Summary of density, mean nearest-neighbour distance and formation energy for crystals of space group P-1 that contain nitrogen

The table below gives the calculated density, mean nearest-neighbour distance and formation energy of 15 crystals of space group P-1 that contain nitrogen, obtained with rVV10 in the unnamed plane-wave code.

| crystal | density (g/cm³) | mean nearest-neighbour distance (Å) | formation energy (eV/atom) |
|---|---|---|---|
| H2C9S2N2Cl2 | 1.99 | 1.382 | −0.004 |
| Te3C4N5 | 4.21 | 1.556 | 0.515 |
| FeC2S2N2 | 2.61 | 1.417 | 0.058 |
| H5C5SN3 | 1.58 | 1.192 | −0.050 |
| H2C9S2I2N2 | 2.83 | 1.427 | 0.081 |
| H5C5N3O | 1.56 | 1.155 | −0.216 |
| C8NCl4 | 2.06 | 1.467 | 0.015 |
| H7C14N2Cl | 1.55 | 1.209 | −0.022 |
| H7C14BrN2 | 1.82 | 1.216 | −0.008 |
| SiH22C16Br6N2F2 | 2.26 | 1.316 | −0.367 |
| H7C14IN2 | 2.06 | 1.225 | 0.003 |
| Se3C4N5 | 3.35 | 1.494 | 0.449 |
| H3C4S2NO | 1.80 | 1.305 | −0.223 |
| H2C9S2Br2N2 | 2.48 | 1.402 | 0.042 |
| PbH22C16Br6N2F2 | 2.64 | 1.342 | −0.356 |

Te3C4N5 has the highest formation energy in the table (0.515 eV/atom), and SiH22C16Br6N2F2 the lowest formation energy (−0.367 eV/atom). Crystals with a larger mean nearest-neighbour distance tend to have a higher formation energy as well.

One exception is SiH22C16Br6N2F2, whose mean nearest-neighbour distance of 1.316 Å is larger than the 1.192 Å of H5C5SN3, whilst its formation energy, −0.367 eV/atom, is lower than −0.050 eV/atom. A second case of this kind involves PbH22C16Br6N2F2 and H7C14N2Cl: with a mean nearest-neighbour distance of 1.342 Å against 1.209 Å, PbH22C16Br6N2F2 has the larger mean nearest-neighbour distance of the two, but a formation energy of −0.356 eV/atom, which is lower than the −0.022 eV/atom found for H7C14N2Cl. The mean formation energy is −0.102 eV/atom for the 11 crystals that contain hydrogen and 0.259 eV/atom for the others.